## Density, lattice parameter a and lattice parameter b for a set of crystals of space group Imm2 that contain nitrogen

Below are 7 crystals of space group Imm2 that contain nitrogen. Their density, lattice parameter a and lattice parameter b were calculated using vdW-DF-C09 as implemented in SIESTA. The mean atomic mass is not a calculated result but follows from the formula.

| crystal | density (g/cm³) | a (Å) | mean atomic mass (u) | b (Å) |
|---|---|---|---|---|
| Al3AsPN | 3.182 | 3.712 | 33 | 3.716 |
| HfTiWN3 | 12.089 | 3.053 | 75 | 4.354 |
| HfTiMoN3 | 9.749 | 3.053 | 61 | 4.356 |
| HfNbMoN3 | 10.441 | 3.092 | 68 | 4.366 |
| HfTiNbN3 | 9.469 | 3.094 | 60 | 4.375 |
| ZrHfTiN3 | 9.038 | 3.143 | 60 | 4.456 |
| ZrHfNbN3 | 9.863 | 3.176 | 67 | 4.479 |

Knowing the lattice parameter b of a crystal here says little about its lattice parameter a. The lattice parameter b ranges from 3.716 Å for Al3AsPN to 4.479 Å for ZrHfNbN3.